In this experiment 13 crystals of space group I4mm were calculated with r2SCAN in the unnamed plane-wave code, and their Young's modulus and formation energy are set out below.

```
crystal        Young's modulus (GPa)  formation energy (eV/atom)
TiWGe                          266.3                     -0.2136
TiAlCu                         178.9                     -0.3178
Ta2V2Si4As3P                   268.8                     -0.5032
Nb2V2Si4As3P                   259.6                     -0.5503
TiAlRu                         235.8                     -0.6770
LaGa3Rh                         86.7                     -0.7715
Ti2Al2RhIrRu2                  302.4                     -1.0014
Ca4BiSbO                        80.9                     -1.7956
Ca4BiPO                         92.7                     -1.8116
Ca4BiAsO                        90.4                     -1.8413
BaCa3Sb2O                       64.1                     -1.8700
Ba4I2BrClF4                     39.0                     -3.4111
BaCa3Cl4F4                      56.3                     -3.5064
```

Sorting the table by formation energy shows the Young's modulus increasing for the most part. TiAlCu and Ti2Al2RhIrRu2 do not fit the pattern. With -0.3178 eV/atom, TiAlCu has a higher formation energy than Ti2Al2RhIrRu2 with -1.0014 eV/atom, yet the Young's modulus of TiAlCu (178.9 GPa) is lower than that of Ti2Al2RhIrRu2 (302.4 GPa).

Each step down the group gives a lower value of Young's modulus: Ca4BiPO 92.7 GPa, Ca4BiAsO 90.4 GPa, Ca4BiSbO 80.9 GPa. Of the crystals in the table, Ti2Al2RhIrRu2 has the highest Young's modulus, at 302.4 GPa, and Ba4I2BrClF4 the lowest, at 39.0 GPa. These results do not indicate which of the crystals can be prepared. Some of them have so far existed only on paper.